Table of formation energy, mean nearest-neighbour distance and density: crystals that contain hafnium

For 9 crystals that contain hafnium, formation energy, mean nearest-neighbour distance and density were calculated with SevenNet-0, using SevenNet. The table gives the results.

```
crystal      structure  formation energy (eV/atom)  mean nearest-neighbour distance (Å)  density (g/cm³)
Zr3HfO8             P2                      -3.410                               2.0625            6.261
Hf3SiO8          I-42m                      -3.350                               1.8927            8.965
HfTiO4         P-42_1m                      -3.298                               1.9878            6.865
SrMgHf2O6        I-42m                      -3.190                               2.1525            7.237
ZrHf2GeO8          R3m                      -2.830                               2.1262            8.424
ZrHf3Pb4O12       I4mm                      -2.568                               2.1486            9.296
Hf3Ti2N5          R-3m                      -1.780                               2.1958           10.712
HfCo2Si2        I4/mmm                      -0.797                               2.3655            8.748
HfSn3S8          P-4m2                      -0.496                               2.4844            4.704
```

The mean nearest-neighbour distance ranges from 1.8927 Å for Hf3SiO8 to 2.4844 Å for HfSn3S8. Mostly, the formation energy is higher in crystals whose mean nearest-neighbour distance is larger. Against the trend, Zr3HfO8 has a larger mean nearest-neighbour distance than Hf3SiO8, 2.0625 Å against 1.8927 Å, and a formation energy that is lower, -3.410 eV/atom against -3.350 eV/atom.